**Calculated density, effective hole mass and band gap for crystals that contain scandium**

The table lists density, effective hole mass and band gap for 8 crystals that contain scandium, calculated with r2SCAN in the unnamed plane-wave code. The mean atomic mass follows directly from the formula and is not a calculated value.

| crystal | structure | density (g/cm³) | hole mass (mₑ) | band gap (eV) | mean atomic mass (u) |
|---|---|---|---|---|---|
| Y3Sc2AlN6 | C2/m | 5.13 | 0.40 | 0.689 | 39.0 |
| Sc3InN4 | R-3m | 5.43 | 0.41 | 1.041 | 38.2 |
| Sc3BN4 | Cmc2_1 | 3.65 | 1.11 | 1.147 | 25.2 |
| KScTi2O6 | Fm-3m | 4.04 | 1.03 | 1.517 | 27.6 |
| ScBN2 | P3m1 | 3.51 | 0.69 | 1.702 | 20.9 |
| ScAlB2N4 | Pm | 3.52 | 1.31 | 2.625 | 18.7 |
| LuScNb2O8 | I-4m2 | 5.47 | 1.43 | 4.064 | 44.5 |
| LiScO2 | R-3m | 2.79 | 1.18 | 4.345 | 21.0 |

Where the effective hole mass is larger, the band gap is larger in most cases. Not every pair follows this. For Sc3BN4 the effective hole mass is 1.11 mₑ, for ScBN2 it is 0.69 mₑ, yet the band gap of Sc3BN4, at 1.147 eV, is smaller than the 1.702 eV of ScBN2. The band gap is largest for LiScO2 and smallest for Y3Sc2AlN6, at 4.345 eV and 0.689 eV. The 3 crystals that contain oxygen have a mean band gap of 3.309 eV. The others average 1.441 eV.